Here we look at 8 point defects in crystals that contain gallium. For each one, the table gives the defect formation energy and maximum shift of a host atom, calculated with PET-MAD-S 1.6+D3(BJ) using UPET.

| crystal | crystal structure | defect | defect formation energy (eV) | max. shift of a host atom (Å) |
|---|---|---|---|---|
| Al2Ga2SbP3 | R3m | Al interstitial, cell of 33 atoms | 1.79 | 2.549 |
| AlGaH6 | Imma | H vacancy (next to 1 Al and 1 Ga), cell of 31 atoms | 0.14 | 0.570 |
| Al5GaAs6 | Cm | H interstitial, cell of 37 atoms | 1.64 | 0.460 |
| Al4GaAs5 | I-4 | As vacancy (next to 3 Al and 1 Ga), cell of 29 atoms | 4.13 | 0.354 |
| Ga7InSe7S | P3m1 | Se vacancy (site 4 of 7), cell of 47 atoms | 3.40 | 0.311 |
| GaP | R-3m | Ga interstitial, cell of 29 atoms | 2.91 | 0.141 |
| GaCuSe2 | I-42d | Ga-on-Cu antisite, cell of 32 atoms | 0.98 | 0.132 |
| Ga2In2Se3S | P3m1 | S-on-Se antisite (site 1 of 3), −0.5% biaxial strain in the (0001) plane, cell of 32 atoms | -0.30 | 0.018 |

If we compare the defect formation energy with the maximum shift of a host atom, no clear pattern appears. Knowing one of them here does not tell us much about the other. Among these crystals, the maximum shift of a host atom is largest for the Al interstitial in Al2Ga2SbP3, where it reaches 2.549 Å. It is smallest for the S-on-Se antisite in Ga2In2Se3S, at 0.018 Å. For these defects, which are all neutral, the energies are based on exchanging atoms with the pure elements.